This memo reports longitudinal speed of sound and transverse speed of sound for 11 crystals that contain cobalt. All values come from EAM calculations in LAMMPS.

```
crystal            longitudinal speed of sound (km/s)  transverse speed of sound (km/s)
CoCuAg2 (R3m)                                    4.32                               2.0
Fe9CoPd2 (P4/mmm)                                5.57                               2.8
CoNiPt (P3m1)                                    4.32                               2.0
Co6NiPt (Pmm2)                                   5.02                               2.4
FeCo2Pd2 (C2/m)                                  4.96                               2.2
FeCoNi9Pt (P3m1)                                 5.24                               2.7
Co5Ag6Au (P3m1)                                  4.35                               2.1
Fe2CoPd (P2/m)                                   4.86                               2.2
FeCo5Pt6 (Cmmm)                                  4.41                               2.0
Co10Ag3Pd (Pm)                                   4.98                               2.4
Fe2CoNi (P4/mmm)                                 4.91                               2.3
```

For the 4 crystals that contain palladium, the longitudinal speed of sound averages 5.09 km/s. The rest average 4.65 km/s. The transverse speed of sound and the longitudinal speed of sound mostly increase together across the table. The trend fails for Co5Ag6Au against FeCo5Pt6: Co5Ag6Au leads in transverse speed of sound (2.1 km/s against 2.0 km/s), but its longitudinal speed of sound is lower (4.35 km/s against 4.41 km/s).